### Birefringence, refractive index and volume per atom in crystals that contain iodine

The birefringence, refractive index and volume per atom shown here were calculated for 9 crystals that contain iodine with VASP at the PBE+D3(BJ) level.

| crystal | birefringence, extraordinary less ordinary index | long-wavelength refractive index | volume per atom (Å³) |
|---|---|---|---|
| Bi2IBrO2 (P4mm) | -0.43 | 2.702 | 22.7 |
| AsI3 (R-3) | -0.46 | 2.941 | 36.2 |
| LiI (rock salt) | 0.00 | 2.081 | 25.2 |
| YI3 (R-3) | -0.12 | 2.140 | 41.2 |
| LaI3 (R-3) | -0.10 | 2.061 | 46.1 |
| SbI3 (R-3) | -0.34 | 2.753 | 40.4 |
| YI3 (P-31m) | -0.13 | 2.138 | 41.2 |
| MgI2 (CdI2 type) | -0.12 | 2.089 | 33.5 |
| NaI (P6_3/mmc) | 0.07 | 1.691 | 39.4 |

Across these crystals, the volume per atom varies without a clear dependence on the birefringence. The largest volume per atom belongs to LaI3 with 46.1 Å³, the smallest volume per atom to Bi2IBrO2 with 22.7 Å³.